Here are 14 crystals that contain fluorine with their Young's modulus, effective electron mass and Poisson's ratio. The values come from PBEsol calculations run in VASP 6.6.1.

```
crystal                    Young's modulus (GPa)  electron mass (mₑ)  Poisson's ratio
K3SeF (Pm-3m)                                 39               0.286             0.24
CsPbF3 (cubic perovskite)                     47               0.409             0.33
Cs2InAgF6 (Fm-3m)                             38               0.423             0.37
Cs3KF4 (Pm-3m)                                31               0.444             0.31
Mg4H7F (Amm2)                                 86               0.451             0.24
SrF2 (fluorite)                               89               0.508             0.30
Rb3NaF4 (Pm-3m)                               41               0.520             0.28
BaHgF4 (R-3m)                                 23               0.558             0.45
Na2MgF4 (I4/mmm)                              83               0.564             0.27
KHF2 (I4/mcm)                                 38               0.564             0.28
CsKGeF6 (P3m1)                                22               0.626             0.25
Li4ClF3 (Pm-3m)                               91               0.689             0.22
BaPb3F8 (Pm-3m)                               66               1.014             0.35
K2NaRhF6 (Fm-3m)                              62               1.819             0.28
```

K2NaRhF6 has the largest effective electron mass in the table at 1.819 mₑ, and K3SeF the smallest at 0.286 mₑ. I don't see any clear relation between Young's modulus and effective electron mass in this table. Mean effective electron mass: 0.968 mₑ for the 3 crystals that contain sodium, 0.543 mₑ for all others.